Density of states near the Fermi level and maximum atomic spin moment of films with (110) faces

Here, 6 films with (110) faces are listed with their density of states near the Fermi level and maximum atomic spin moment. Each value was computed with LDA in GPAW 26.7.0.

| crystal | crystal structure | film | DOS within 0.2 eV of the Fermi level (states/eV per atom) | max. spin moment of an atom (μB) |
|---|---|---|---|---|
| CeY2Te3(110) | – | 8 Å, Y at the surface | 2.252 | 0.727 |
| MnCrGe2(110) | Heusler | 4.1 Å | 0.763 | 2.315 |
| MnAl2Ni(110) | P4/mmm | 5.9 Å | 0.718 | 2.303 |
| MnZn2Ni(110) | P4/mmm | 7.4 Å | 0.712 | 2.881 |
| MnGa(110) | – | 9 Å, Ga at the surface | 0.654 | 2.451 |
| MnZnS2(110) | P4/mmm | 4.9 Å | 0.358 | 3.869 |

CeY2Te3(110) has a density of states near the Fermi level of 2.252 states/eV per atom. This is the highest density of states near the Fermi level in the table. MnZnS2(110) has the lowest density of states near the Fermi level, at 0.358 states/eV per atom. The maximum atomic spin moment and the density of states near the Fermi level seem to move in opposite directions. There may be exceptions to this. The trend does not hold for MnCrGe2(110) and MnAl2Ni(110). MnCrGe2(110) has a maximum atomic spin moment of 2.315 μB, while MnAl2Ni(110) has 2.303 μB. However, MnCrGe2(110) has a density of states near the Fermi level of 0.763 states/eV per atom, which is higher than the 0.718 states/eV per atom of MnAl2Ni(110).